**Computed ionisation energy and band gap of films that contain hafnium**

The ionisation energy and band gap in the following table are calculated values. They were obtained with HSE06 in VASP for 12 films that contain hafnium. The structures used here come from an earlier relaxation with PBE, not with the method of the present calculations.

```
crystal           crystal structure                    film  ionisation energy (eV)  band gap (eV)
Zr3Hf2O10(100)                    –  9 Å, Hf at the surface                    6.14           4.49
HfAl2PbO6(11-20)              P-3m1                   3.5 Å                    6.04           3.80
HfO2(101)                  P4_2/nmc                  11.9 Å                    7.87           5.86
HfC(110)                zinc blende                   3.6 Å                    4.18           1.29
HfSi2O6(001)                      –  8 Å, Hf at the surface                    3.59           2.15
ZrHfO4(100)                   I-4m2                   4.0 Å                    8.44           6.13
HfSiTe4(110)                 Cmc2_1                   7.6 Å                    5.07           0.89
ZrHfTi2O8(100)                I-4m2                  10.2 Å                    8.08           4.54
HfTiO4(100)                    P2_1                   9.9 Å                    8.31           3.87
HfSiSe(100)                  P4/nmm                   3.6 Å                    5.09           0.46
HfSiO4(110)                   F-43m                  11.7 Å                    6.37           1.89
HfPbS3(010)                    Pnma                   7.6 Å                    6.84           2.72
```

If you compare the band gap and the ionisation energy column, you will see that a larger band gap mostly goes with a higher ionisation energy. HfSi2O6(001) and HfSiSe(100) go against this tendency. The band gap is 2.15 eV for HfSi2O6(001) and 0.46 eV for HfSiSe(100), so it is larger for HfSi2O6(001), but the ionisation energy of HfSi2O6(001) is lower: 3.59 eV compared with 5.09 eV.

Comparing Zr3Hf2O10(100) with HfPbS3(010) gives another case of this kind. Of the two, Zr3Hf2O10(100) has the larger band gap (4.49 eV, compared with 2.72 eV), yet its ionisation energy (6.14 eV) is lower than that of HfPbS3(010) (6.84 eV). If you split the table into the 4 crystals that contain silicon and the rest, the mean ionisation energy is 5.03 eV for the first group and 6.99 eV for the second. Compare HfAl2PbO6(11-20) and HfTiO4(100). Their band gap is almost equal, at 3.80 eV and 3.87 eV, while the ionisation energy is 6.04 eV for HfAl2PbO6(11-20) and 8.31 eV for HfTiO4(100). The highest ionisation energy in the table belongs to ZrHfO4(100) and the lowest ionisation energy to HfSi2O6(001).